Listed below are 16 crystals of space group I4/mmm together with their mean nearest-neighbour distance, density of states near the Fermi level and formation energy. These quantities were computed at the LDA level, and VASP was used for all calculations.

| crystal | mean nearest-neighbour distance (Å) | DOS within 0.2 eV of the Fermi level (states/eV per atom) | formation energy (eV/atom) |
|---|---|---|---|
| GaRu3 | 2.60 | 1.136 | 0.01 |
| TaCo2W2 | 2.54 | 1.056 | 0.04 |
| TiAl4Cu | 2.60 | 0.947 | -0.03 |
| Mo4N3 | 2.10 | 0.866 | -0.56 |
| CsRe2P2 | 2.63 | 0.719 | -0.27 |
| NiPdSn | 2.62 | 0.671 | -0.31 |
| In4Ni3 | 2.66 | 0.473 | -0.09 |
| NbAs2 | 2.74 | 0.456 | -0.47 |
| CaCd2 | 3.03 | 0.419 | -0.31 |
| NaMg2Zn2 | 2.78 | 0.399 | 0.14 |
| NaZn2In2 | 2.79 | 0.328 | 0.00 |
| Ti3VC4 | 2.10 | 0.316 | -0.82 |
| ZrTa2C3 | 2.22 | 0.297 | -0.76 |
| ZrTi2C3 | 2.12 | 0.140 | -0.84 |
| HfTi2C3 | 2.13 | 0.138 | -0.90 |
| MoSi2 | 2.58 | 0.084 | -0.58 |

Of all entries, GaRu3 shows the highest density of states near the Fermi level (1.136 states/eV per atom) and MoSi2 the lowest (0.084 states/eV per atom). A higher formation energy is generally accompanied by a higher density of states near the Fermi level, although the trend is not strict. Contrary to this tendency, NaZn2In2 has a higher formation energy than Mo4N3 (0.00 eV/atom against -0.56 eV/atom), while its density of states near the Fermi level is lower (0.328 states/eV per atom against 0.866 states/eV per atom). Averaged over the 4 crystals that contain carbon, the density of states near the Fermi level is 0.223 states/eV per atom. For the rest of the table, the average is 0.629 states/eV per atom.